For 11 point defects in crystals that contain tungsten, the density of states near the Fermi level and change in volume per atom were obtained from PBEsol calculations in the unnamed code and are collected in the following table.

```
crystal	crystal structure	defect	DOS within 0.4 eV of the Fermi level (states/eV per atom)	change in volume (%)
WMo7N8	Pmm2	12.5% P	0.44	5.68
WSiGe	I4mm	As-doped, cell of 27 atoms	0.22	0.91
Al4CuW	Cmme	Li-doped, cell of 36 atoms	0.44	0.72
W2MoSi4Ge2	Cm	Ga-doped, cell of 27 atoms	0.20	0.58
Co3W	P6_3/mmc	Nb-doped, cell of 24 atoms	0.84	0.52
WSi2	I4/mmm	25% Fe	0.71	0.08
W4Si5Ge3	Amm2	Al-doped, cell of 24 atoms	0.21	-0.08
W4MoSi10	Fmmm	Re-doped, cell of 45 atoms	0.13	-0.24
W	Pm-3n	12.5% Ti	0.66	-0.31
WMo	C2/m	V-doped, cell of 24 atoms	0.55	-0.72
WMoSi4	Imma	16.7% Mn	0.16	-1.09
```

For the crystals in the table, the change in volume per atom gives no clear indication of the density of states near the Fermi level. The smallest change in volume per atom is obtained for WMoSi4 with 16.7% Mn, with −1.09 %, and the largest for WMo7N8 with 12.5% P, with 5.68 %.